**Survey of gap between filled and empty levels and change in volume per atom across tellurium-doped crystals that contain oxygen**

The table below gives the gap between filled and empty levels and change in volume per atom of 10 tellurium-doped crystals that contain oxygen, calculated with PBEsol in VASP 6.6.1.

```
crystal   crystal structure                      defect  gap between filled and empty levels (eV)  change in volume (%)
Al2O3                  R-3c  Te-doped, cell of 40 atoms                                     0.503                  4.26
SrTiO3     cubic perovskite  Te-doped, cell of 35 atoms                                     0.881                  3.96
Li3ClO                Pm-3m  Te-doped, cell of 40 atoms                                     0.000                  3.09
RbYSO                  Pmm2  Te-doped, cell of 32 atoms                                     1.074                  2.20
CsClO3                  R3m  Te-doped, cell of 35 atoms                                     0.468                  1.16
Sr4As2O              I4/mmm  Te-doped, cell of 35 atoms                                     0.000                  0.95
WPbO4                 P2_13  Te-doped, cell of 24 atoms                                     2.483                  0.61
MgWO4                  P2/c  Te-doped, cell of 24 atoms                                     2.932                  0.34
WO3                  P4/nmm  Te-doped, cell of 32 atoms                                     0.983                 -0.81
Ba2AgIO6              Fm-3m  Te-doped, cell of 40 atoms                                     0.000                 -0.95
```

Of the crystals listed, Te-doped Al2O3 has the largest change in volume per atom, at 4.26 %, and Te-doped Ba2AgIO6 the smallest change in volume per atom, at -0.95 %. There is no evident trend linking the change in volume per atom to the gap between filled and empty levels across these entries. The 3 crystals that contain tungsten have a mean change in volume per atom of 0.05 %, against 2.10 % for the rest.